For each of 10 films that contain lithium, we calculated the electron affinity, surface energy and minimum direct gap with PBEsol, using CP2K 2026.2, and the results are collected in the table below.

| crystal | crystal structure | film | electron affinity (eV) | surface energy (J/m²) | minimum direct gap (eV) |
|---|---|---|---|---|---|
| LiTaO3(11-20) | R3c | 10.3 Å | 3.4 | 1.4 | 3.5 |
| LiScO2(001) | P4_12_12 | 6.6 Å | 1.6 | 1.3 | 3.5 |
| LiNbO3(11-20) | R3c | 5.1 Å | 2.9 | 1.0 | 3.6 |
| LiYS2(11-20) | R-3m | 7.7 Å | 3.0 | 1.0 | 2.2 |
| LiInO2(001) | I4_1/amd | 7.0 Å | 4.4 | 0.9 | 1.5 |
| Li3Sb(110) | Fm-3m | 9.2 Å | 3.1 | 0.7 | 0.9 |
| LiAlBr4(100) | Cmmm | 12.6 Å | 6.0 | 0.5 | 0.5 |
| NaLiV2O6(001) | C2/c | 8.0 Å | 4.4 | 0.4 | 3.1 |
| Li3ICl2(100) | I4/mmm | 11.6 Å | 2.1 | 0.2 | 3.2 |
| LiAsSe2(110) | C2/m | 16.3 Å | 5.0 | 0.2 | 0.2 |

As a rule, though not without exceptions, the crystals whose minimum direct gap is larger have a smaller electron affinity. NaLiV2O6(001) and Li3Sb(110) are an example that does not fit. Although the minimum direct gap of NaLiV2O6(001) is larger (3.1 eV, versus 0.9 eV for Li3Sb(110)), its electron affinity is larger (4.4 eV, versus 3.1 eV). LiTaO3(11-20) and LiYS2(11-20) likewise do not follow this pattern. With 3.5 eV, LiTaO3(11-20) has a larger minimum direct gap than LiYS2(11-20), which has 2.2 eV, but the electron affinity of LiTaO3(11-20) (3.4 eV) is larger than that of LiYS2(11-20) (3.0 eV). The electron affinity is largest for LiAlBr4(100) (6.0 eV) and smallest for LiScO2(001) (1.6 eV).